Calculated quantities: effective hole mass and effective electron mass. Set: 6 crystals that contain zinc. Method: vdW-DF-C09. Program: SIESTA. Structures used in these calculations had been relaxed with r2SCAN.

<table>
<tr><th>crystal</th><th>structure</th><th>hole mass (mₑ)</th><th>electron mass (mₑ)</th></tr>
<tr><td>MgZn3S4</td><td>Pm</td><td>0.47</td><td>0.191</td></tr>
<tr><td>MgZnCdO3</td><td>Cmc2_1</td><td>0.70</td><td>0.204</td></tr>
<tr><td>MgZn7O8</td><td>Cm</td><td>0.60</td><td>0.185</td></tr>
<tr><td>Mg3ZnSi2Ge2O12</td><td>P1</td><td>2.37</td><td>0.395</td></tr>
<tr><td>Zn4Si3GeN8</td><td>P-4</td><td>1.27</td><td>0.288</td></tr>
<tr><td>MgZnSe2</td><td>P3m1</td><td>0.41</td><td>0.137</td></tr>
</table>

On the whole, effective electron mass follows effective hole mass. Entries with a larger effective hole mass mostly show a larger effective electron mass. MgZn7O8 and MgZn3S4 deviate from this tendency. MgZn7O8 has the larger effective hole mass of the two (0.60 mₑ against 0.47 mₑ), yet its effective electron mass is smaller than that of MgZn3S4 (0.185 mₑ against 0.191 mₑ). Of all entries, Mg3ZnSi2Ge2O12 has the largest effective electron mass, 0.395 mₑ, and MgZnSe2 the smallest, 0.137 mₑ.